Calculated density, minimum optical phonon frequency and maximum zone-centre phonon frequency without LO shift of crystals that contain tungsten

This data set lists the density, minimum optical phonon frequency and maximum zone-centre phonon frequency without LO shift of 12 crystals that contain tungsten. All values were calculated with PET-OMat-S in UPET.

| crystal | structure | density (g/cm³) | min. optical phonon at Γ (cm⁻¹) | max. phonon at Γ, no LO shift (cm⁻¹) |
|---|---|---|---|---|
| Ti3W3C5 | Cm | 10.234 | 107.71 | 727.14 |
| AlCo6W | P-6m2 | 10.251 | 106.92 | 347.99 |
| WSiO5 | Pm | 4.903 | 131.16 | 987.11 |
| CoW3 | Fm-3m | 16.913 | 131.07 | 191.33 |
| Ta2Nb2WC5 | Imm2 | 11.778 | 52.40 | 630.96 |
| RhIrWMo | Pmmm | 15.963 | 103.65 | 199.04 |
| CrWN | P4/nmm | 12.866 | 103.66 | 548.33 |
| TiWO5 | Amm2 | 5.499 | -364.01 | 806.94 |
| HfWN2 | P-6 | 13.786 | 137.48 | 677.54 |
| ZrWSe8 | P422 | 6.534 | 95.33 | 237.51 |
| Al3IrW | I4mm | 10.307 | 105.10 | 374.44 |
| RuWO5 | Amm2 | 6.470 | 99.36 | 891.12 |

Of the crystals listed, WSiO5 has the lowest density (4.903 g/cm³) and CoW3 the highest (16.913 g/cm³). There is a broad tendency for a higher maximum zone-centre phonon frequency without LO shift to go with a lower density. The trend does not hold for HfWN2 and ZrWSe8. Although HfWN2 has the higher maximum zone-centre phonon frequency without LO shift of the two (677.54 cm⁻¹ versus 237.51 cm⁻¹), its density of 13.786 g/cm³ is higher than that of ZrWSe8 (6.534 g/cm³). The 3 crystals that contain oxygen have a mean density of 5.624 g/cm³. For the remaining entries the mean is 12.070 g/cm³. Phonon frequencies are listed as real numbers, with imaginary frequencies recorded as negative values. Any negative value therefore marks a structure that is not stable in this form.